Calculated density of states near the Fermi level and maximum shift of a host atom of point defects in crystals that contain zirconium

Given below: density of states near the Fermi level and maximum shift of a host atom of 10 point defects in crystals that contain zirconium. All values were calculated with PBEsol, using VASP.

| crystal | crystal structure | defect | DOS within 0.4 eV of the Fermi level (states/eV per atom) | max. shift of a host atom (Å) |
|---|---|---|---|---|
| ZrTiInC | P-6m2 | Ti interstitial, cell of 33 atoms | 0.480 | 1.92 |
| Zr4HfN5 | I4/m | N interstitial, cell of 31 atoms | 0.274 | 0.27 |
| Zr6C5N | P-3m1 | Zr vacancy (site 3 of 3), cell of 35 atoms | 0.323 | 0.12 |
| Zr2N | P4_2/mnm | Zr vacancy, cell of 23 atoms | 0.619 | 0.11 |
| Zr4CN3 | P4/mmm | Zr vacancy (site 2 of 3), +2.4% biaxial strain in the (001) plane, cell of 31 atoms | 0.262 | 0.11 |
| ZrHfN2 | P-6m2 | Zr vacancy, cell of 35 atoms | 0.256 | 0.09 |
| Zr4N3 | R3m | N vacancy (site 3 of 3), cell of 27 atoms | 0.495 | 0.08 |
| Zr3Ti2Al | R32 | Ti-on-Zr antisite, cell of 24 atoms | 1.212 | 0.07 |
| Zr2Ti3N5 | C2/m | Zr-on-Ti antisite (site 1 of 2), cell of 30 atoms | 0.389 | 0.06 |
| ZrAl3 | I4/mmm | Al vacancy (site 3 of 3), cell of 31 atoms | 0.295 | 0.06 |

Sorting by maximum shift of a host atom gives no clear order in the density of states near the Fermi level. For the 3 crystals that contain carbon, the maximum shift of a host atom averages 0.72 Å. For the remaining crystals it averages 0.11 Å.